Listed are 11 crystals of two elements together with their longitudinal speed of sound and elastic constant C33. The values were calculated in MACE 0.3.16 with MACE-MPA-0.

| crystal | structure | longitudinal speed of sound (km/s) | C33 (GPa) |
|---|---|---|---|
| BP | wurtzite | 9.773 | 355 |
| Ga2O3 | R-3c | 7.007 | 302 |
| NbMo | R-3m | 6.101 | 344 |
| Zr3N | R-3c | 5.646 | 231 |
| InPd5 | P-62m | 4.261 | 242 |
| AlSb | NiAs type | 3.742 | 58 |
| AuPd | P4/mmm | 3.552 | 165 |
| Ge3As4 | P31c | 3.482 | 80 |
| Ge5Sn7 | P3m1 | 3.424 | 82 |
| AcN | wurtzite | 3.038 | 49 |
| HgSe | wurtzite | 2.753 | 66 |

Of all entries, the longitudinal speed of sound is highest for BP and lowest for HgSe, the values being 9.773 km/s and 2.753 km/s respectively. The longitudinal speed of sound and the elastic constant C33 tend to increase together: where the longitudinal speed of sound is higher, the elastic constant C33 is mostly higher too. One departure from this pattern concerns AlSb and Ge5Sn7. The longitudinal speed of sound of AlSb is higher (3.742 km/s against 3.424 km/s), while its elastic constant C33 is lower (58 GPa against 82 GPa).